This table holds calculated band gap, formation energy, density and mean nearest-neighbour distance for 12 crystals of space group R32. The calculations used LDA as implemented in the unnamed code.

| crystal | band gap (eV) | formation energy (eV/atom) | density (g/cm³) | mean nearest-neighbour distance (Å) |
|---|---|---|---|---|
| MgZrAl2O6 | 3.847 | −3.345 | 4.83 | 1.8890 |
| BaZrAl2O6 | 3.122 | −3.286 | 6.02 | 1.9725 |
| BaHfAl2O6 | 3.240 | −3.270 | 7.43 | 1.9705 |
| SrSc2NbO6 | 0.000 | −3.231 | 5.04 | 1.9897 |
| BaTiAl2O6 | 1.594 | −3.074 | 5.39 | 1.9077 |
| SrSc2SnO6 | 1.415 | −3.036 | 5.29 | 2.0151 |
| MgNbAl2O6 | 0.000 | −2.966 | 4.88 | 1.8817 |
| MgAl2SnO6 | 1.699 | −2.770 | 5.24 | 1.8924 |
| LiTa2AgO6 | 1.910 | −2.605 | 8.62 | 2.0044 |
| Ta2WN3 | 0.000 | −1.207 | 15.90 | 2.1877 |
| Au5Sn | 0.000 | −0.058 | 17.54 | 2.8696 |
| Cu5Sn | 0.000 | 0.025 | 9.67 | 2.5585 |

For Au5Sn the density is 17.54 g/cm³, the highest density listed. For MgZrAl2O6 it is 4.83 g/cm³, the lowest density listed. In most cases, the density is higher where the mean nearest-neighbour distance is larger. One case against the trend: for SrSc2NbO6 the mean nearest-neighbour distance is 1.9897 Å and the density is 5.04 g/cm³, for BaTiAl2O6 the mean nearest-neighbour distance is 1.9077 Å and the density is 5.39 g/cm³. The larger mean nearest-neighbour distance here comes with the lower density. Likewise, SrSc2SnO6 has a larger mean nearest-neighbour distance than BaHfAl2O6 (2.0151 Å, 1.9705 Å), and still its density of 5.29 g/cm³ is lower than the 7.43 g/cm³ found for BaHfAl2O6. Down the group, in the series BaTiAl2O6 5.39 g/cm³, BaZrAl2O6 6.02 g/cm³, BaHfAl2O6 7.43 g/cm³, the density increases step by step. LDA usually gives band gaps below the measured values. Caveat: makeability is not tested here, and some of these crystals exist only on paper.